Here are 18 silicon vacancies in crystals that contain germanium with their maximum shift of a host atom and outward shift of the neighbours. The values were calculated with PBE, using VASP 6.6.1.

```
crystal	crystal structure	defect	max. shift of a host atom (Å)	mean outward shift of neighbours (Å)
Si4Ge3Sn	Pm	Si vacancy (site 3 of 4), +0.75% biaxial strain in the (100) plane, cell of 31 atoms	1.98	-0.52
Si2Ge2SnC	Imm2	Si vacancy (next to 4 Ge), cell of 29 atoms	0.65	-0.50
Si13Ge	R3m	Si vacancy (site 10 of 13), cell of 41 atoms	0.56	-0.26
Si7Ge3	R3m	Si vacancy (site 2 of 7), cell of 29 atoms	0.38	-0.24
Si10GeSn	Cm	Si vacancy (site 2 of 6), cell of 35 atoms	0.67	-0.23
Si2GeSn	P-4m2	Si vacancy, +2.4% biaxial strain in the (001) plane, cell of 31 atoms	0.38	-0.22
Si2Ge3Sn	P3m1	Si vacancy (site 2 of 2), cell of 23 atoms	0.37	-0.16
SiGe7	P3m1	Si vacancy, cell of 31 atoms	0.52	-0.05
WSiGe	Pm	Si vacancy (next to 4 Ge, 1 Si and 5 W), cell of 23 atoms	0.20	-0.03
Ni6SiGe	P4/mmm	Si vacancy, cell of 31 atoms	0.08	0.00
Pd6Si2Ge	P-6	Si vacancy (site 1 of 2), cell of 26 atoms	0.27	0.07
SnGeSiC	P-4m2	Si vacancy, cell of 31 atoms	1.86	0.09
Si4GeSn2C5	P3m1	Si vacancy (site 1 of 4), cell of 35 atoms	0.39	0.09
Si3GeO8	C2/m	Si vacancy (site 2 of 2), cell of 35 atoms	0.16	0.12
Si3Ge3N8	P-6	Si vacancy, cell of 27 atoms	0.25	0.12
Si2Ge	Cm	Si vacancy (site 8 of 8), cell of 23 atoms	0.88	0.22
Si5Ge2C	Pm	Si vacancy (site 3 of 5), cell of 31 atoms	0.64	0.25
Si3Ge2Sn2C3	P3m1	Si vacancy (site 3 of 3), cell of 29 atoms	1.00	1.00
```

If you sort the crystals by maximum shift of a host atom, the outward shift of the neighbours jumps around without any clear trend. Although the Si vacancy in Si2Ge2SnC and the Si vacancy in Si5Ge2C hardly differ in maximum shift of a host atom (0.65 Å, 0.64 Å), they differ clearly in outward shift of the neighbours (-0.50 Å, 0.25 Å).